## Density of states near the Fermi level and surface energy for a set of films with (110) faces that contain rhodium

This table holds 13 films with (110) faces that contain rhodium. Each row gives the density of states near the Fermi level and surface energy, calculated with PBEsol in Quantum ESPRESSO.

| crystal | crystal structure | film | DOS within 0.2 eV of the Fermi level (states/eV per atom) | surface energy (J/m²) |
|---|---|---|---|---|
| TiRh2W(110) | P4/mmm | 5.9 Å | 0.960 | 2.8 |
| MgRh(110) | CsCl type | 13.1 Å | 0.775 | 1.7 |
| Co4Rh(110) | I4/m | 7.9 Å | 1.192 | 2.9 |
| Ga2RhRu(110) | Heusler | 10.6 Å | 0.477 | 1.9 |
| Rh3Te4(110) | C2/m | 7.6 Å | 0.605 | 0.7 |
| Co2Rh2Ru(110) | I4/mmm | 7.5 Å | 1.397 | 2.9 |
| TiAlCoRh(110) | P4mm | 6.4 Å | 0.534 | 2.0 |
| LiAl2Rh(110) | Heusler | 12.7 Å | 0.389 | 1.5 |
| Li2GaRh(110) | F-43m | 6.3 Å | 0.249 | 1.1 |
| Al2RhRu(110) | P4/mmm | 4.2 Å | 1.007 | 2.6 |
| Al2CuRh(110) | P4/mmm | 8.4 Å | 0.431 | 1.6 |
| AlNiCuRh(110) | Pmm2 | 8.6 Å | 0.873 | 1.6 |
| Rh(110) | fcc | 13.4 Å | 1.510 | 2.9 |

The density of states near the Fermi level ranges from 0.249 states/eV per atom for Li2GaRh(110) to 1.510 states/eV per atom for Rh(110). Crystals with a higher surface energy mostly have a higher density of states near the Fermi level as well. An exception is TiAlCoRh(110) against AlNiCuRh(110): TiAlCoRh(110) has the higher surface energy of the two (2.0 J/m² against 1.6 J/m²), yet its density of states near the Fermi level of 0.534 states/eV per atom is lower than that of AlNiCuRh(110) (0.873 states/eV per atom). Another exception comes from Al2CuRh(110) and Rh3Te4(110). The surface energy of Al2CuRh(110) is 1.6 J/m², and that of Rh3Te4(110) is 0.7 J/m². So Al2CuRh(110) has the higher surface energy. Still, its density of states near the Fermi level of 0.431 states/eV per atom is lower than the 0.605 states/eV per atom of Rh3Te4(110).